**Calculated maximum shift of a host atom and outward shift of the neighbours for silicon vacancies**

Calculations with PBE in VASP 6.6.1 gave the maximum shift of a host atom and outward shift of the neighbours listed here. The table holds 10 silicon vacancies.

| crystal | crystal structure | defect | max. shift of a host atom (Å) | mean outward shift of neighbours (Å) |
|---|---|---|---|---|
| SiO2 | C2 | Si vacancy (site 2 of 3), cell of 23 atoms | 1.456 | 0.440 |
| Hf3Si3N8 | R3 | Si vacancy, cell of 27 atoms | 1.027 | 0.480 |
| Si2GeSn3N8 | Pm | Si vacancy (site 1 of 2), cell of 27 atoms | 0.965 | 0.465 |
| Si7Ge3 | R3m | Si vacancy (site 2 of 7), cell of 29 atoms | 0.381 | -0.237 |
| Si7SnC8 | Pm | Si vacancy (site 4 of 7), cell of 31 atoms | 0.373 | 0.251 |
| SiC | P3m1 | Si vacancy (site 1 of 3), cell of 23 atoms | 0.283 | 0.266 |
| ZrSi5C6 | R3 | Si vacancy (site 3 of 3), cell of 23 atoms | 0.156 | 0.113 |
| HfTi2TaSi8 | Pm | Si vacancy (site 4 of 8), cell of 23 atoms | 0.145 | -0.027 |
| Si3GeO8 | Cmmm | Si vacancy (site 2 of 2), cell of 23 atoms | 0.135 | 0.114 |
| FeSi | P2_13 | Si vacancy, cell of 31 atoms | 0.094 | -0.036 |

The largest maximum shift of a host atom in the table belongs to the Si vacancy in SiO2. The smallest belongs to the Si vacancy in FeSi. Outward shift of the neighbours and maximum shift of a host atom tend to go together. Where the outward shift of the neighbours is larger, the maximum shift of a host atom is usually larger too. The tendency does not hold for the Si vacancy in Si3GeO8 and the Si vacancy in Si7Ge3. The outward shift of the neighbours is 0.114 Å for the Si vacancy in Si3GeO8 and -0.237 Å for the Si vacancy in Si7Ge3. The maximum shift of a host atom is 0.135 Å for the Si vacancy in Si3GeO8 and 0.381 Å for the Si vacancy in Si7Ge3, so smaller for the Si vacancy in Si3GeO8.